Table of calculated change in volume per atom and gap between filled and empty levels for point defects in crystals that contain oxygen

Calculations with r2SCAN in the unnamed plane-wave code were carried out for 16 point defects in crystals that contain oxygen. The table gives the resulting change in volume per atom and gap between filled and empty levels.

```
crystal,crystal structure,defect,change in volume (%),gap between filled and empty levels (eV)
Ba2LaTaO6,R-3,"Mo-doped, cell of 40 atoms",-0.5,0.3
SrZrO3,Pnma,"Se-doped, cell of 40 atoms",3.6,3.4
LaCO,C2/m,"P-doped, cell of 24 atoms",2.5,0.4
BiVO4,I4_1/amd,12.5% W,1.7,0.5
ZrO2,P2_1/c,6.25% Ru,-0.4,0.7
Cu2O,Pn-3m,"F-doped, cell of 24 atoms",3.0,0.0
AlGa3O6,R3,4.76% Ge,0.8,0.0
Sr3Ti2O7,I4/mmm,"In-doped, cell of 48 atoms",2.2,0.0
Na3InP2O8,C2/m,"Se-doped, cell of 42 atoms",4.7,3.6
ScVO4,I4_1/amd,"Ta-doped, cell of 36 atoms",1.9,3.1
ZrHfSi2O8,I-4m2,"Ga-doped, cell of 48 atoms",1.5,0.0
V2O5,Pmmn,"Ru-doped, cell of 28 atoms",-0.4,0.6
WMoO6,P4cc,"F-doped, cell of 32 atoms",0.5,0.0
Sr3As2O8,R-3m,"Sn-doped, cell of 26 atoms",3.0,0.0
CsAuO,I4/mmm,25% F,3.5,0.6
Sr2ZnCu2S2O2,I4/mmm,25% Cl,4.9,0.0
```

In this table, the gap between filled and empty levels shows no clear dependence on the change in volume per atom. The largest change in volume per atom in the table belongs to Sr2ZnCu2S2O2 with 25% Cl (4.9 %), the smallest to Mo-doped Ba2LaTaO6 (−0.5 %). Among the crystals in the table, 4 contain strontium. Their mean change in volume per atom is 3.4 %, while that of the rest is 1.6 %.